# Worked example: density and Poisson's ratio of crystals that contain oxygen

We begin with a table of 10 crystals that contain oxygen, giving the density and Poisson's ratio of each as calculated with PBEsol in the program VASP.

```
crystal        structure  density (g/cm³)  Poisson's ratio
Zn4SeO3            P-43m              5.7            0.366
Sc3Zn2GaO8          R-3m              4.8            0.307
SnO2                Pbca              6.5            0.311
Ba4ZrHf2TiO12     P4/mmm              7.4            0.243
K2TaBiO6           Fm-3m              6.9            0.228
WMoO6               Amm2              5.6            0.308
TiO2              rutile              4.3            0.291
YTaGe2O8             I-4              7.1            0.324
MgMoO4              Cmcm              3.9            0.229
LiHgAs3O6             R3              4.2            0.291
```

In this table there is no clear relation between the Poisson's ratio and the density. Although K2TaBiO6 and MgMoO4 share practically the same Poisson's ratio (0.228, 0.229), their densities of 6.9 g/cm³ and 3.9 g/cm³ are clearly apart.